I ran PBEsol calculations in VASP 6.6.1 for 16 crystals of space group Fm-3m. The table gives their volume per atom and density.

```
crystal,volume per atom (Å³),density (g/cm³)
Cs2KAsI6,45.464,4.17
Cs2LiSbI6,40.984,4.68
K2TaBr6,30.634,4.45
NaSr2NbS6,23.385,3.43
Rb2HgWF6,22.368,4.97
Mg3WS6,21.037,3.54
La2TiVS6,19.627,4.81
Cs3AlF6,19.562,4.58
Cs2AuAsF6,18.377,5.89
Ba2LaNbO6,16.186,6.18
LiAg3,16.156,8.49
HfNbIr6,14.837,19.93
Ba2NaReO6,14.250,6.76
Cu3Au,12.917,12.46
Cr3Mo,12.238,8.55
AlCo3,10.943,7.73
```

The largest volume per atom belongs to Cs2KAsI6, with 45.464 Å³. The smallest belongs to AlCo3, with 10.943 Å³. Crystals with a larger volume per atom mostly have a lower density. It is a tendency, not a strict rule. Cs2LiSbI6 and Mg3WS6 go against this. Cs2LiSbI6 has the larger volume per atom, 40.984 Å³ against 21.037 Å³. Yet its density is higher, 4.68 g/cm³ against 3.54 g/cm³. The higher density of Cs2LiSbI6 comes from the weight of its atoms. Their average mass is 115.59 u, compared with 44.91 u for Mg3WS6. This holds even though Cs2LiSbI6 has the larger volume per atom. Density is mean atomic mass divided by volume per atom, and here the mass ratio is larger than the volume ratio. 4 crystals in the table contain caesium. Their mean volume per atom is 31.097 Å³, against 17.881 Å³ for the others.